Data set: volume per atom, formation energy and density of states at the Fermi level of crystals that contain molybdenum

We calculate the volume per atom, formation energy and density of states at the Fermi level of 8 crystals that contain molybdenum with PBE, running the unnamed code, and collect the results in this table.

```
crystal     structure  volume per atom (Å³)  formation energy (eV/atom)  DOS at the Fermi level (states/eV per atom)
Ta2HgMo       Heusler                 18.06                        0.33                                        0.306
LiTa2Mo       Heusler                 16.42                        0.19                                        0.826
Nb2NiWMo4      P4/mmm                 15.85                        0.07                                        1.236
MoN         rock salt                 10.18                        0.00                                        0.887
MoSiGe           I4mm                 14.46                       -0.29                                        0.109
TaV2MoCN3        P3m1                  9.74                       -0.68                                        0.281
Ti2TaMoCN3       P3m1                 10.44                       -0.80                                        0.561
RbYMo2O6       P4/mmm                 12.59                       -2.14                                        0.378
```

Crystals with a larger volume per atom mostly have a higher formation energy as well. Compare RbYMo2O6 with MoN: RbYMo2O6 has a larger volume per atom (12.59 Å³ against 10.18 Å³), and still its formation energy is lower (-2.14 eV/atom against 0.00 eV/atom). TaV2MoCN3 shows the smallest volume per atom (9.74 Å³), while Ta2HgMo shows the largest (18.06 Å³). For the 3 crystals that contain nitrogen, the volume per atom averages 10.12 Å³, compared with 15.48 Å³ for the rest.